The minimum direct gap, electron affinity and ionisation energy of films that contain silicon from calculations

Below, the table shows the minimum direct gap, electron affinity and ionisation energy of 6 films that contain silicon, as we calculate them with rVV10 in VASP. We first relax all structures with PBEsol and then carry out the calculations on them.

```
crystal,crystal structure,film,minimum direct gap (eV),electron affinity (eV),ionisation energy (eV)
SiO2(110),rutile,14.8 Å,3.789,4.21,8.0
In2Si2O7(110),C2/m,15.6 Å,2.437,5.16,7.4
CdCu2SiTe4(100),I-42m,15.2 Å,0.712,4.68,5.3
SiGeSn(010),Cm,"4.2 Å, H-capped",1.934,3.25,5.0
SiGe5C6(10-10),P31m,14.3 Å,0.787,4.25,4.6
Ti2SiO3(11-20),–,"8 Å, Si at the surface",0.396,3.90,4.3
```

SiO2(110) has the largest minimum direct gap in the table (3.789 eV), and Ti2SiO3(11-20) has the smallest minimum direct gap (0.396 eV). As a rule, the table shows a higher ionisation energy for crystals whose minimum direct gap is larger. Compared with CdCu2SiTe4(100), SiGeSn(010) goes against the trend. It has a larger minimum direct gap, 1.934 eV instead of 0.712 eV, and still its ionisation energy of 5.0 eV is lower than the 5.3 eV of CdCu2SiTe4(100).